The table below lists the formation energy, band gap and effective electron mass of 9 crystals of space group Pmmm, all of which were calculated with LDA in CP2K 2026.2.

\begin{tabular}{lrrr}
\hline
crystal & formation energy (eV/atom) & band gap (eV) & electron mass (mₑ) \\
\hline
Y2ScInN4 & -1.63 & 0.53 & 0.203 \\
Y2InN3 & -1.43 & 0.54 & 0.133 \\
YScInN3 & -1.48 & 0.66 & 0.256 \\
Sc2AlInN4 & -1.50 & 0.69 & 0.253 \\
SiGeSn6O16 & -1.97 & 1.36 & 0.209 \\
KAgBr2 & -1.25 & 1.39 & 0.280 \\
ZnCd2Br4F2 & -1.34 & 1.46 & 0.255 \\
Mg3HgF8 & -3.05 & 2.51 & 0.636 \\
Mg3ZnF8 & -3.36 & 5.11 & 0.525 \\
\hline
\end{tabular}

Among these crystals, Mg3HgF8 has the largest effective electron mass, at 0.636 mₑ, while Y2InN3 has the smallest, at 0.133 mₑ. There is a general tendency for the band gap to be larger where the effective electron mass is larger, even if not every crystal follows it.

Against this trend, YScInN3 combines a larger effective electron mass than SiGeSn6O16 (0.256 mₑ versus 0.209 mₑ) with a band gap that is smaller (0.66 eV versus 1.36 eV). The 3 crystals that contain fluorine have a mean effective electron mass of 0.472 mₑ, against 0.222 mₑ for the remaining ones.

Calculations with LDA typically underestimate band gaps relative to measurement.